In this example we consider 8 crystals that contain germanium. For each of them the shortest interatomic distance and c/a ratio were calculated at the PBE level using the unnamed code, and the results are collected in the following table.

```
crystal,structure,shortest distance (Å),c/a
CdGeAs2,chalcopyrite,2.484,1.900
GeTe,R3m,2.852,2.584
GeO2,rutile,1.899,0.647
ZnCu2GeS4,I-4,2.291,1.987
Ge2Sb2Te5,P-3m1,3.000,4.107
ZnGeP2,chalcopyrite,2.360,1.972
GeO2,P3_121,1.767,1.132
Ge3N4,P6_3/m,1.852,0.383
```

Broadly speaking, the c/a ratio increases with the shortest interatomic distance in this set, so that a larger shortest interatomic distance generally means a larger c/a ratio. The trend does not hold for CdGeAs2 and ZnCu2GeS4. Although the shortest interatomic distance of CdGeAs2 is larger (2.484 Å compared with 2.291 Å), its c/a ratio of 1.900 is smaller than the 1.987 of ZnCu2GeS4. Of the crystals in the table, Ge2Sb2Te5 has the largest shortest interatomic distance, 3.000 Å, and GeO2 (P3_121) has the smallest, 1.767 Å.